For each of 11 crystals that contain arsenic, the table gives density and effective hole mass. The values come from calculations with PBE, carried out in VASP 6.6.1.

| crystal | structure | density (g/cm³) | hole mass (mₑ) |
|---|---|---|---|
| Li5AsO | F-43m | 1.915 | 0.19 |
| Al5AsP4 | I-4m2 | 2.594 | 0.35 |
| BaSr2AsP | P4mm | 3.323 | 3.07 |
| Al3In3As2P4 | Cm | 3.960 | 0.20 |
| Al8GaInAs10 | Cm | 3.960 | 0.21 |
| Al7Sb5As2 | R3m | 3.971 | 0.17 |
| Al3Ga2As5 | R3m | 4.182 | 0.15 |
| Ga7AsP6 | Imm2 | 4.184 | 0.20 |
| Al4BiSb2As | I-42m | 4.533 | 0.12 |
| Ga3AlAs4 | Amm2 | 4.696 | 0.08 |
| Ga4As3P | I-42m | 4.832 | 0.08 |

The density is highest for Ga4As3P (4.832 g/cm³) and lowest for Li5AsO (1.915 g/cm³). Where the effective hole mass is larger, the density is mostly lower. The tendency does not hold in every case. Compare Al8GaInAs10 and Li5AsO: the former has the larger effective hole mass (0.21 mₑ against 0.19 mₑ), but its density is higher (3.960 g/cm³ against 1.915 g/cm³).